The table below lists 13 phosphorus-doped crystals with their substitution energy and change in volume per atom, all calculated with SevenNet-l3i5 in SevenNet 0.13.0.

```
crystal  crystal structure                                                              defect  substitution energy (eV)  change in volume (%)
In2SbAs              I-42d                                           P-doped, cell of 32 atoms                       0.0                  -0.7
SiGe3                 C2/m  P-doped, +1% biaxial strain in the (11-20) plane, cell of 32 atoms                       0.1                   0.0
SrCu2S2             I4/mmm                                           P-doped, cell of 25 atoms                       0.6                   0.7
Cd5Te4S                R3m                                           P-doped, cell of 30 atoms                       0.9                  -1.8
Hf4InN3           P6_3/mmc                                           P-doped, cell of 48 atoms                       1.4                   1.4
SiC                   P3m1                                           P-doped, cell of 40 atoms                       1.5                   2.9
ZrTiN2                R-3m                                           P-doped, cell of 28 atoms                       2.3                   3.6
GaN            zinc blende                                           P-doped, cell of 32 atoms                       2.5                   3.5
IrRuO4                Cmmm  P-doped, −1.5% biaxial strain in the (100) plane, cell of 24 atoms                       2.5                   2.5
AlB5N6                  Cm                                           P-doped, cell of 48 atoms                       3.3                   2.8
Al2GaN3               P3m1                                           P-doped, cell of 48 atoms                       3.3                   2.5
Al3GaO6                 Cm                                           P-doped, cell of 30 atoms                       5.7                   3.8
HfO2                  Pbca                                           P-doped, cell of 48 atoms                       7.8                   3.1
```

The extremes of the change in volume per atom are P-doped Al3GaO6 at 3.8 % and P-doped Cd5Te4S at -1.8 %. There is a tendency for the change in volume per atom to be larger where the substitution energy is higher. P-doped AlB5N6 has a higher substitution energy than P-doped ZrTiN2 (3.3 eV vs. 2.3 eV), yet the change in volume per atom of P-doped AlB5N6 is smaller: 2.8 % vs. 3.6 %. These are neutral defects, and the energies assume exchange of atoms with the pure elements.